The table below gives the change in volume per atom, distance to the site's neighbours and substitution energy for 7 chlorine-doped crystals, all of them calculated with r2SCAN in the unnamed plane-wave code.

```
crystal     crystal structure                                                                 defect  change in volume (%)  mean distance to neighbours (Å)  substitution energy (eV)
SrCa2Cu3O6               Cmmm                                             Cl-doped, cell of 24 atoms                 5.755                           2.1890                       1.9
Zr6CN3                     R3                                             Cl-doped, cell of 40 atoms                 2.084                           2.4900                       2.2
ZrTa4C5                  R-3m                                             Cl-doped, cell of 40 atoms                 2.213                           2.5165                       2.4
Se                     P3_121  Cl-doped, −2.25% biaxial strain in the (0001) plane, cell of 27 atoms                 1.115                           2.5820                       0.4
NbS                 NiAs type                                             Cl-doped, cell of 36 atoms                 0.939                           2.7270                       1.7
La2SeS                 P4/mmm                                             Cl-doped, cell of 32 atoms                 0.165                           3.1206                       1.1
ThGeTe                 I4/mmm                                             Cl-doped, cell of 30 atoms                −0.798                           3.5103                      −0.9
```

On the whole, the substitution energy rises with the change in volume per atom: where the change in volume per atom is larger, the substitution energy is mostly higher too. This does not hold for Cl-doped SrCa2Cu3O6 and Cl-doped Zr6CN3. Although Cl-doped SrCa2Cu3O6 has the larger change in volume per atom (5.755 % against 2.084 %), its substitution energy (1.9 eV) is lower than that of Cl-doped Zr6CN3 (2.2 eV). The substitution energy ranges from −0.9 eV for Cl-doped ThGeTe to 2.4 eV for Cl-doped ZrTa4C5. Each defect is treated as neutral, and atoms exchanged in forming it are referred to the pure elements.